This table gives the mean nearest-neighbour distance and surface energy for 11 films with (110) faces. The values come from calculations with MACE-MPA-0, done in MACE 0.3.16.

| crystal | crystal structure | film | mean nearest-neighbour distance (Å) | surface energy (J/m²) |
|---|---|---|---|---|
| NaTl(110) | CsCl type | 10.9 Å | 3.3576 | 0.253 |
| YCu(110) | CsCl type | 7.4 Å | 2.9577 | 0.979 |
| InBi(110) | zinc blende | 4.8 Å | 2.9282 | 0.241 |
| Al2Ru(110) | I4/mmm | 13.4 Å | 2.5619 | 1.424 |
| MnFeNiPt(110) | P4mm | 11.4 Å | 2.5288 | 1.943 |
| MnNi(110) | CsCl type | 6.2 Å | 2.4756 | 1.652 |
| Ni2SiGe(110) | Pmm2 | 6.8 Å | 2.3599 | 0.835 |
| ScAl2InN4(110) | Imma | 6.5 Å | 2.0706 | 0.830 |
| Al3PN2(110) | Cmc2_1 | 10.1 Å | 1.9634 | 1.205 |
| Cd2As2O7(110) | C2/m | 11.1 Å | 1.8190 | 0.348 |
| NbBO4(110) | I4_1/amd | 6.6 Å | 1.5810 | 1.273 |

The mean nearest-neighbour distance of NaTl(110) is 3.3576 Å, the largest in the table. The mean nearest-neighbour distance of NbBO4(110) is 1.5810 Å, the smallest. The data give no clear trend between the surface energy and the mean nearest-neighbour distance.